**Effective electron mass, density, lattice parameter c and mean nearest-neighbour distance of crystals of space group I-4 that contain oxygen**

For 6 crystals of space group I-4 that contain oxygen, the table gives effective electron mass, density, lattice parameter c and mean nearest-neighbour distance as calculated with WC in SIESTA 5.4.2.

```json
[
  {"crystal": "LiAlGeO4", "electron mass (mₑ)": 0.46, "density (g/cm³)": 3.280, "c (Å)": 8.1546, "mean nearest-neighbour distance (Å)": 1.816},
  {"crystal": "K2BaGeO4", "electron mass (mₑ)": 0.44, "density (g/cm³)": 3.702, "c (Å)": 8.8818, "mean nearest-neighbour distance (Å)": 2.116},
  {"crystal": "Zr2TiSiO8", "electron mass (mₑ)": 2.13, "density (g/cm³)": 5.213, "c (Å)": 10.4288, "mean nearest-neighbour distance (Å)": 1.823},
  {"crystal": "ZrTi2SnO8", "electron mass (mₑ)": 1.11, "density (g/cm³)": 5.566, "c (Å)": 10.5601, "mean nearest-neighbour distance (Å)": 1.901},
  {"crystal": "Zr2TiGeO8", "electron mass (mₑ)": 2.20, "density (g/cm³)": 5.632, "c (Å)": 10.4740, "mean nearest-neighbour distance (Å)": 1.881},
  {"crystal": "Hf2SiGeO8", "electron mass (mₑ)": 1.13, "density (g/cm³)": 8.120, "c (Å)": 10.4317, "mean nearest-neighbour distance (Å)": 1.798}
]
```

Crystals with a larger lattice parameter c mostly have a higher density as well. One exception is ZrTi2SnO8. Its lattice parameter c is larger than that of Hf2SiGeO8, 10.5601 Å against 10.4317 Å, but its density is lower, 5.566 g/cm³ against 8.120 g/cm³.